**Band gaps of crystals of two elements from calculation**

The table below collects the calculated band gaps of 10 crystals of two elements, obtained with r2SCAN in GPAW 26.7.0. Structural relaxation preceded these calculations and was done with rVV10. Mean atomic masses are taken from the formula rather than from the calculations.

| crystal | band gap (eV) | mean atomic mass (u) |
|---|---|---|
| NiO (P4/nmm) | 0.000 | 37 |
| GeS (Pnma) | 1.510 | 52 |
| AlN (P6_3/mmc) | 2.325 | 20 |
| BN (P-6m2) | 4.880 | 12 |
| GeTe (wurtzite) | 0.517 | 100 |
| CrSe2 (P-3m1) | 0.000 | 70 |
| GeTe (Pnma) | 0.665 | 100 |
| GeSe (Pnma) | 1.047 | 76 |
| GaN (P6_3/mmc) | 1.619 | 42 |
| BN (P6_3/mmc) | 4.198 | 12 |

As a rule, the mean atomic mass tends to be lower where the band gap is larger. For GeSe, the band gap of 1.047 eV exceeds the 0.000 eV of NiO, yet its mean atomic mass is higher, 76 u against 37 u, contrary to the trend.

In the comparison of GeTe (Pnma) with CrSe2, the tendency is also broken. Here GeTe (Pnma) shows the larger band gap, 0.665 eV as opposed to 0.000 eV, but a mean atomic mass of 100 u that is higher than the 70 u of CrSe2. In the series GeS 1.510 eV, GeSe 1.047 eV, GeTe (Pnma) 0.665 eV, the band gap decreases steadily from one member to the next.